Computed values for iridium vacancies in crystals that contain iridium: defect formation energy, maximum shift of a host atom and outward shift of the neighbours

The table summarizes MACE-MPA-0 results from MACE for the defect formation energy, maximum shift of a host atom and outward shift of the neighbours of 12 iridium vacancies in crystals that contain iridium.

\begin{tabular}{lrrrrr}
\hline
crystal & crystal structure & defect & defect formation energy (eV) & max. shift of a host atom (Å) & mean outward shift of neighbours (Å) \\
\hline
Ir & hcp & Ir vacancy, cell of 35 atoms & 1.44 & 0.0 & -0.037 \\
RhIr3O8 & P2/m & Ir vacancy (site 1 of 2), cell of 23 atoms & 3.34 & 0.2 & 0.143 \\
NiPtIr2Si4 & Pm & Ir vacancy (site 2 of 2), cell of 31 atoms & 2.09 & 0.2 & -0.072 \\
IrRu5 & R32 & Ir vacancy, cell of 23 atoms & 3.05 & 0.0 & -0.019 \\
Al4Co3Ir & P4/mmm & Ir vacancy, cell of 31 atoms & 2.02 & 0.1 & -0.097 \\
BaIr2O6 & P-31m & Ir vacancy, cell of 26 atoms & 3.53 & 0.4 & 0.359 \\
HfIr3 & Cu3Au type & Ir vacancy, cell of 31 atoms & 1.69 & 0.1 & -0.014 \\
Ir2P & antifluorite & Ir vacancy, cell of 23 atoms & 0.36 & 0.0 & -0.034 \\
K4IrO4 & I4/m & Ir vacancy, cell of 35 atoms & 5.29 & 0.8 & 0.780 \\
IrRe3 & I4/mmm & Ir vacancy, cell of 31 atoms & 3.18 & 0.0 & -0.041 \\
IrRu & P4/mmm & Ir vacancy, cell of 31 atoms & 2.77 & 0.0 & -0.021 \\
Na4IrO4 & I4/m & Ir vacancy, cell of 35 atoms & 6.18 & 0.5 & 0.493 \\
\hline
\end{tabular}

Looking down the table, the crystals with a higher defect formation energy mostly show a larger outward shift of the neighbours as well. Still, there are departures from the trend, such as the Ir vacancy in IrRe3 and the Ir vacancy in HfIr3. Here the Ir vacancy in IrRe3 has the higher defect formation energy, at 3.18 eV against 1.69 eV, while its outward shift of the neighbours is smaller, at -0.041 Å against -0.014 Å. Defect energies are given for neutral defects, with atoms exchanged with the pure elements.